### Table of volume per atom and lattice parameter c for crystals of space group P2_12_12

Below are 9 crystals of space group P2_12_12 with their volume per atom and lattice parameter c. Every value comes from a PET-OMat-S calculation in UPET 0.3.1.

| crystal | volume per atom (Å³) | c (Å) |
|---|---|---|
| ZrHfO4 | 12.58 | 5.80 |
| SiGeO4 | 8.69 | 5.26 |
| HfSnO4 | 12.39 | 5.80 |
| ZrTiS4 | 21.10 | 7.21 |
| FeSeS | 15.16 | 7.00 |
| HfNbO4 | 12.40 | 5.81 |
| HfTiO4 | 11.45 | 5.68 |
| HfVO4 | 11.35 | 5.62 |
| ZrTiO4 | 11.62 | 5.70 |

Of all entries, ZrTiS4 shows the largest lattice parameter c and SiGeO4 the smallest lattice parameter c. The volume per atom and the lattice parameter c tend to rise together: a larger volume per atom usually comes with a larger lattice parameter c. Compare ZrHfO4 with HfNbO4: a larger volume per atom for ZrHfO4 (12.58 Å³ against 12.40 Å³) comes with a smaller lattice parameter c (5.80 Å against 5.81 Å).